### Degree of spin polarisation near the Fermi level and net spin moment per atom calculated for crystals of space group P4/mmm that contain oxygen

The table summarizes the degree of spin polarisation near the Fermi level and net spin moment per atom computed for 8 crystals of space group P4/mmm that contain oxygen, using the PBEsol method as implemented in GPAW 26.7.0. The values of the mean atomic mass are derived from the composition alone and are not results of the calculations.

```
crystal    degree of spin polarisation (%)  mean atomic mass (u)  net moment per atom (μB)
FeNiO2                                  58                    37                      1.42
SrFeO2                                  63                    44                      0.74
CsVO2                                   72                    54                      0.65
LuFe2BiO6                               71                    59                      0.53
MgCrO2                                  54                    27                      0.53
La2MnAlO6                               48                    46                      0.33
Sr2VCoO6                                57                    38                      0.19
Sr2TiVO6                                37                    37                      0.06
```

A broad positive correlation between net spin moment per atom and degree of spin polarisation near the Fermi level is observed, with a larger net spin moment per atom mostly going together with a higher degree of spin polarisation near the Fermi level. One counterexample is found in FeNiO2, whose net spin moment per atom is larger than that of CsVO2 (1.42 μB against 0.65 μB) while its degree of spin polarisation near the Fermi level is lower (58 % against 72 %). Averaged over the 3 crystals that contain iron, the net spin moment per atom amounts to 0.90 μB. The average over the rest of the table is 0.35 μB.